Calculated density, shear modulus and lattice thermal conductivity at 300 K across crystals of space group P3m1

Calculations with r2SCAN in the unnamed code supplied the density, shear modulus and lattice thermal conductivity at 300 K shown here for 7 crystals of space group P3m1.

\begin{tabular}{lrrr}
\hline
crystal & density (g/cm³) & shear modulus (GPa) & lattice thermal conductivity at 300 K (W/(m K)) \\
\hline
Cd2HgS3 & 5.6 & 16.2 & 2.3 \\
ZnCd3Te2Se2 & 5.6 & 14.9 & 5.1 \\
Zn3TeS2 & 4.8 & 31.0 & 10.6 \\
MgZn2Te3 & 4.9 & 19.8 & 10.9 \\
Si5Sn & 3.2 & 57.0 & 49.3 \\
Si7Ge5 & 3.7 & 63.8 & 55.2 \\
Si5Ge & 2.9 & 67.1 & 72.6 \\
\hline
\end{tabular}

In general, a higher density goes with a lower shear modulus in this table. Si7Ge5 and Si5Sn run against this tendency: Si7Ge5 has the higher density of the two (3.7 g/cm³ against 3.2 g/cm³), yet its shear modulus is higher (63.8 GPa against 57.0 GPa). Values of shear modulus range from 14.9 GPa for ZnCd3Te2Se2 up to 67.1 GPa for Si5Ge.